The table that follows gathers 11 crystals that contain oxygen together with their band gaps. The values are not measured but calculated, with PBE+D3 as implemented in Quantum ESPRESSO. I did not relax the structures with the method used for the properties but beforehand, with PBEsol. Note that only the mean atomic mass is not calculated here: it is determined by the formula.

| crystal | structure | mean atomic mass (u) | band gap (eV) |
|---|---|---|---|
| CO2 | P6_222 | 15 | 6.28 |
| BaO2 | Cmcm | 56 | 2.55 |
| AlInO3 | R3m | 38 | 2.26 |
| SnO2 | P3_221 | 50 | 1.88 |
| KLaSn2O6 | I-42m | 51 | 1.75 |
| In2O3 | R-3c | 56 | 1.20 |
| GeSnO4 | Cmmm | 43 | 1.03 |
| AlInCu2O4 | P-3m1 | 42 | 0.74 |
| Li5AsO | F-43m | 18 | 0.47 |
| Ca2AgIO6 | Fm-3m | 41 | 0.00 |
| Ba2AgIO6 | Fm-3m | 61 | 0.00 |

I can see no clear relation between mean atomic mass and band gap in this table.